Each row gives the surface energy and band gap of one of 11 films that contain cadmium, as calculated with PBEsol in GPAW.

```
crystal         crystal structure    film  surface energy (J/m²)  band gap (eV)
ZnCdPt2(110)               P4/mmm   6.1 Å                   1.58           0.00
BaCdAsF(100)               P4/nmm  10.9 Å                   0.68           0.83
CdAgSb(110)          half-Heusler   6.9 Å                   0.64           0.00
CdPdO3(010)                    Cc  14.2 Å                   0.52           0.00
CdTe(10-10)                P3_121  17.0 Å                   0.49           0.53
Cd3Se2S(010)                 Imm2  12.7 Å                   0.34           1.23
CrCdSe2(11-20)                R3m   8.3 Å                   0.34           0.00
CdPbSe2(100)               Pmn2_1   8.1 Å                   0.29           1.19
ZnCd2Te3(010)                Imm2  13.5 Å                   0.29           1.28
Cd3Te2Se(010)                Imm2  20.2 Å                   0.27           0.90
CdPbTe2(11-20)               R-3m   4.4 Å                   0.20           0.99
```

The tendency is clear but not strict: a larger band gap usually means a lower surface energy. BaCdAsF(100) and CrCdSe2(11-20) do not fit. The band gap is larger for BaCdAsF(100) (0.83 eV against 0.00 eV), while the surface energy of BaCdAsF(100) is higher (0.68 J/m² against 0.34 J/m²). Of all entries, ZnCdPt2(110) has the highest surface energy, at 1.58 J/m², and CdPbTe2(11-20) the lowest, at 0.20 J/m².